## A comparison of band gaps in crystals of four elements

In the following table, 9 crystals of four elements are compared by their band gaps. These values come from calculations with HSEsol in VASP. The crystal structures used here had been relaxed beforehand with a different method, LDA. The mean atomic mass is included for comparison. It is found from the formula rather than from the calculations.

| crystal | mean atomic mass (u) | band gap (eV) |
|---|---|---|
| HgPbTeS (R3m) | 141.9 | 0.56 |
| GaInAg2Te4 (I-4) | 113.8 | 1.04 |
| AlGaIn2As4 (R3m) | 78.3 | 0.79 |
| Zn6Te2SeS3 (P3m1) | 68.6 | 1.34 |
| NaNbSeS (P-6m2) | 56.7 | 1.06 |
| Ba2ZrTiO6 (Pmm2) | 51.0 | 3.83 |
| Mg6Te2SeS3 (P3m1) | 48.0 | 2.27 |
| Sr2ZrTiO6 (Fm-3m) | 41.0 | 4.01 |
| YTaSi2O8 (I-4m2) | 37.8 | 5.16 |

The largest band gap is found for YTaSi2O8 and the smallest for HgPbTeS, with values of 5.16 eV and 0.56 eV. The band gap and the mean atomic mass tend to move in opposite directions, so a larger band gap usually comes with a lower mean atomic mass. An exception is GaInAg2Te4: its band gap is larger than that of AlGaIn2As4 (1.04 eV against 0.79 eV), yet its mean atomic mass is higher (113.8 u against 78.3 u). With 1.04 eV and 1.06 eV, GaInAg2Te4 and NaNbSeS are very close in band gap. Their mean atomic mass, however, is 113.8 u for GaInAg2Te4 and 56.7 u for NaNbSeS. The mean band gap is 4.33 eV for the 3 crystals that contain oxygen and 1.18 eV for the others.